Table of minimum optical phonon frequency and basal-plane Drude plasma energy for crystals that contain tungsten

We look at 9 crystals that contain tungsten in this table. The minimum optical phonon frequency and basal-plane Drude plasma energy were calculated with r2SCAN, using the unnamed code. No calculation is behind the mean atomic mass. You can read it off the formula.

| crystal | structure | min. optical phonon at Γ (cm⁻¹) | basal-plane Drude plasma energy (eV) | mean atomic mass (u) |
|---|---|---|---|---|
| AgIr2W | P4/mmm | 97 | 7.771 | 169 |
| TiTaW2 | P4mm | 108 | 6.863 | 149 |
| Cu2PtW | P4/mmm | 56 | 6.234 | 127 |
| WC | WC type | 569 | 3.152 | 98 |
| HfVWC2 | R3m | 101 | 4.215 | 87 |
| TiWN | I4_1md | 121 | 3.791 | 82 |
| TiWC | I-4m2 | 116 | 3.159 | 81 |
| ZrVWC2 | R3m | 116 | 4.225 | 70 |
| TiWC2 | P-6m2 | 256 | 3.916 | 64 |

AgIr2W has the highest basal-plane Drude plasma energy in the table, at 7.771 eV. WC has the lowest basal-plane Drude plasma energy, at 3.152 eV. Compare the basal-plane Drude plasma energy with the minimum optical phonon frequency. On the whole, a higher basal-plane Drude plasma energy comes with a lower minimum optical phonon frequency. The tendency does not always hold. For TiWC2 the basal-plane Drude plasma energy is 3.916 eV, for TiWC it is 3.159 eV. The minimum optical phonon frequency of TiWC2 is 256 cm⁻¹, which is higher than the 116 cm⁻¹ of TiWC.